Tin vacancies compared by outward shift of the neighbours and density of states near the Fermi level

For 11 tin vacancies we calculated outward shift of the neighbours and density of states near the Fermi level with PBE, using the unnamed plane-wave code, and collected the results in the table.

| crystal | crystal structure | defect | mean outward shift of neighbours (Å) | DOS within 0.4 eV of the Fermi level (states/eV per atom) |
|---|---|---|---|---|
| AlAg6Sn | Pmm2 | Sn vacancy, cell of 31 atoms | -0.05 | 0.3 |
| SiGe2Sn | Pm | Sn vacancy (site 1 of 3), cell of 23 atoms | -0.40 | 0.3 |
| GeSn2C | R3m | Sn vacancy (3-fold site), cell of 27 atoms | 0.46 | 0.3 |
| Mg2Sn2As3 | R3m | Sn vacancy (3-fold site), cell of 27 atoms | -0.22 | 0.3 |
| AuPdSn8 | C222 | Sn vacancy (site 2 of 2), cell of 29 atoms | 0.02 | 0.5 |
| Ni7Sn4 | P-6m2 | Sn vacancy (8-fold site), cell of 32 atoms | 0.09 | 0.7 |
| AlCu3Ag3Sn | Pm | Sn vacancy, cell of 31 atoms | -0.06 | 0.3 |
| Ge7Sn | Amm2 | Sn vacancy, cell of 31 atoms | -0.41 | 0.2 |
| CuAg5Sn2 | Pmm2 | Sn vacancy (site 1 of 2), cell of 31 atoms | -0.05 | 0.3 |
| InAg6Sn | Pmm2 | Sn vacancy, cell of 31 atoms | -0.07 | 0.3 |
| Si3Sn | C2 | Sn vacancy, cell of 31 atoms | -0.76 | 0.2 |

The outward shift of the neighbours and the density of states near the Fermi level tend to rise together: a larger outward shift of the neighbours usually comes with a higher density of states near the Fermi level. The Sn vacancy in GeSn2C and the Sn vacancy in AuPdSn8 go against this. The outward shift of the neighbours is 0.46 Å for the Sn vacancy in GeSn2C and 0.02 Å for the Sn vacancy in AuPdSn8, while the density of states near the Fermi level is 0.3 states/eV per atom for the Sn vacancy in GeSn2C and 0.5 states/eV per atom for the Sn vacancy in AuPdSn8, so the Sn vacancy in GeSn2C has the lower density of states near the Fermi level despite its larger outward shift of the neighbours. For the outward shift of the neighbours, the two ends of the table are the Sn vacancy in Si3Sn at -0.76 Å and the Sn vacancy in GeSn2C at 0.46 Å.